## Point defects in crystals that contain zinc compared by maximum shift of a host atom and outward shift of the neighbours

Calculations with Stillinger-Weber in LAMMPS 22 Jul 2025 provided the maximum shift of a host atom and outward shift of the neighbours of 11 point defects in crystals that contain zinc, which are summarized in the table below.

```json
[
  {"crystal": "ZnCd2HgTe4", "crystal structure": "P3m1", "defect": "Hg-on-Cd antisite (site 2 of 2), cell of 32 atoms", "max. shift of a host atom (Å)": 0.007, "mean outward shift of neighbours (Å)": -0.004},
  {"crystal": "ZnCd5Se4S2", "crystal structure": "P3m1", "defect": "Se-on-S antisite (site 2 of 2), cell of 36 atoms", "max. shift of a host atom (Å)": 0.059, "mean outward shift of neighbours (Å)": 0.059},
  {"crystal": "ZnCd2Te2Se", "crystal structure": "P3m1", "defect": "Zn vacancy, cell of 23 atoms", "max. shift of a host atom (Å)": 0.518, "mean outward shift of neighbours (Å)": -0.389},
  {"crystal": "Zn2Hg3Te4Se", "crystal structure": "R3m", "defect": "Zn vacancy (next to 3 Se and 1 Te), cell of 29 atoms", "max. shift of a host atom (Å)": 0.298, "mean outward shift of neighbours (Å)": 0.211},
  {"crystal": "ZnCd3Se2S2", "crystal structure": "Cm", "defect": "Zn vacancy, cell of 31 atoms", "max. shift of a host atom (Å)": 0.309, "mean outward shift of neighbours (Å)": -0.036},
  {"crystal": "Zn6Se5S", "crystal structure": "Cm", "defect": "Zn vacancy (site 4 of 6), cell of 23 atoms", "max. shift of a host atom (Å)": 0.379, "mean outward shift of neighbours (Å)": -0.354},
  {"crystal": "ZnHgSeS", "crystal structure": "P3m1", "defect": "Se-on-S antisite, cell of 36 atoms", "max. shift of a host atom (Å)": 0.079, "mean outward shift of neighbours (Å)": 0.071},
  {"crystal": "Zn2TeSe", "crystal structure": "Pm", "defect": "Zn vacancy (site 1 of 6), cell of 23 atoms", "max. shift of a host atom (Å)": 0.308, "mean outward shift of neighbours (Å)": -0.077},
  {"crystal": "Zn5SeS4", "crystal structure": "R3m", "defect": "S vacancy (site 4 of 4), cell of 29 atoms", "max. shift of a host atom (Å)": 0.054, "mean outward shift of neighbours (Å)": -0.029},
  {"crystal": "ZnSe", "crystal structure": "zinc blende", "defect": "Zn vacancy, cell of 31 atoms", "max. shift of a host atom (Å)": 0.366, "mean outward shift of neighbours (Å)": -0.366},
  {"crystal": "ZnCdSe2", "crystal structure": "R3m", "defect": "Cd-on-Zn antisite, +2% biaxial strain in the (0001) plane, cell of 28 atoms", "max. shift of a host atom (Å)": 0.126, "mean outward shift of neighbours (Å)": 0.116}
]
```

There is a general tendency for the maximum shift of a host atom to be smaller in crystals whose outward shift of the neighbours is larger. An exception is found in the Zn vacancy in Zn2Hg3Te4Se and the Hg-on-Cd antisite in ZnCd2HgTe4. The outward shift of the neighbours is 0.211 Å for the Zn vacancy in Zn2Hg3Te4Se and -0.004 Å for the Hg-on-Cd antisite in ZnCd2HgTe4, so the Zn vacancy in Zn2Hg3Te4Se has the larger outward shift of the neighbours, while its maximum shift of a host atom, 0.298 Å, is larger than that of the Hg-on-Cd antisite in ZnCd2HgTe4, 0.007 Å. The comparison of the Cd-on-Zn antisite in ZnCdSe2 with the S vacancy in Zn5SeS4 also runs against the tendency. Although the outward shift of the neighbours of the Cd-on-Zn antisite in ZnCdSe2 is larger (0.116 Å against -0.029 Å), its maximum shift of a host atom of 0.126 Å is larger than the 0.054 Å found for the S vacancy in Zn5SeS4. At the upper end of the maximum shift of a host atom column stands the Zn vacancy in ZnCd2Te2Se with 0.518 Å. At the lower end stands the Hg-on-Cd antisite in ZnCd2HgTe4 with 0.007 Å.